The table below lists the elastic constant C13 and Poisson's ratio of 17 crystals that contain selenium, all calculated with MACE-MPA-0+D3(BJ) in MACE.

| crystal | structure | C13 (GPa) | Poisson's ratio |
|---|---|---|---|
| ZrSe2 | CdI2 type | 4.6 | 0.192 |
| ZrSn3Se8 | P-3m1 | 5.1 | 0.224 |
| Hf2SeS3 | P3m1 | 8.2 | 0.242 |
| Ga2TeSe | P-3m1 | 14.8 | 0.250 |
| MoSeS | P6_3mc | 18.2 | 0.264 |
| AlSe | R3m | 16.6 | 0.270 |
| InSe | R3m | 9.4 | 0.271 |
| MgAsSe3 | R-3 | 10.9 | 0.272 |
| MoTeSe | R3m | 27.9 | 0.283 |
| Bi2Te2Se | R3m | 24.7 | 0.292 |
| Sb2Te2Se | R3m | 28.5 | 0.294 |
| MgAl2Se2S2 | R-3m | 24.6 | 0.294 |
| In2TeSe | P6_3mc | 12.2 | 0.311 |
| Bi4As2Se3 | P-3m1 | 33.2 | 0.324 |
| Hg4Te3Se | R3m | 26.1 | 0.358 |
| NaLiIn2Se4 | I-4 | 32.5 | 0.368 |
| InAgSe2 | P-4m2 | 44.2 | 0.415 |

There is a general tendency here: where the elastic constant C13 is higher, the Poisson's ratio is usually higher as well. This does not hold for MoTeSe and In2TeSe. The elastic constant C13 of MoTeSe is higher (27.9 GPa against 12.2 GPa), but its Poisson's ratio of 0.283 is lower than the 0.311 of In2TeSe. InAgSe2 has the highest elastic constant C13 in the table, at 44.2 GPa, while ZrSe2 has the lowest elastic constant C13, at 4.6 GPa.